For 11 crystals of space group C2/c, we calculate the density and lattice parameter a with CHGNet 0.3.0+D3(BJ), running the calculations in the chgnet package, and collect the results in the table below. Unlike the other columns, the mean atomic mass needs no calculation beyond the formula itself.

| crystal | mean atomic mass (u) | density (g/cm³) | a (Å) |
|---|---|---|---|
| GeO2 | 34.88 | 3.9 | 9.1904 |
| SiF4 | 20.82 | 2.3 | 9.0572 |
| GeF4 | 29.72 | 3.2 | 9.0190 |
| SiO2 | 20.03 | 2.3 | 8.9055 |
| CF4 | 17.60 | 2.2 | 8.6559 |
| CdSe2O5 | 43.79 | 5.0 | 7.9539 |
| CO2 | 14.67 | 3.1 | 7.1701 |
| PbF4 | 56.64 | 7.2 | 7.1296 |
| LuNbO4 | 55.31 | 7.7 | 7.0145 |
| SnF4 | 38.94 | 5.6 | 6.6847 |
| ZnWO4 | 52.20 | 7.3 | 6.5530 |

Crystals with a higher density mostly have a smaller lattice parameter a. The trend does not hold for GeO2 and CF4. The density of GeO2 (3.9 g/cm³) exceeds that of CF4 (2.2 g/cm³), while the lattice parameter a of GeO2 (9.1904 Å) is larger than the 8.6559 Å of CF4.